Listed below are the work function and density of states near the Fermi level of 11 films with (100) faces that contain carbon, as calculated with PBE in VASP.

| crystal | crystal structure | film | work function (eV) | DOS within 0.2 eV of the Fermi level (states/eV per atom) |
|---|---|---|---|---|
| Ti3Si2C(100) | – | 10 Å, C at the surface | 2.925 | 0.45 |
| Zr9Si4C2(100) | – | 11 Å, C at the surface | 3.307 | 0.74 |
| HfTiC(100) | Cmmm | 14.1 Å | 3.435 | 0.71 |
| HfTa3NbC5(100) | – | 9 Å, Hf at the surface | 3.716 | 0.41 |
| TiMo3CN(100) | Imm2 | 4.3 Å | 3.831 | 0.71 |
| Hf2VC3(100) | C2/m | 6.8 Å | 3.886 | 0.28 |
| Ta6SiC5(100) | C2/m | 14.6 Å | 3.973 | 0.41 |
| Ta4NbC5(100) | C2/m | 9.1 Å | 4.186 | 0.31 |
| TaNbTeC(100) | Imm2 | 9.6 Å | 4.254 | 0.51 |
| LuNi2B2C(100) | I4/mmm | 7.0 Å | 4.273 | 0.51 |
| Si2C(100) | Imm2 | 4.8 Å | 5.204 | 0.52 |

The highest density of states near the Fermi level in the table is found for Zr9Si4C2(100) (0.74 states/eV per atom), and the lowest density of states near the Fermi level for Hf2VC3(100) (0.28 states/eV per atom). A clear correlation between work function and density of states near the Fermi level is not found in the present data.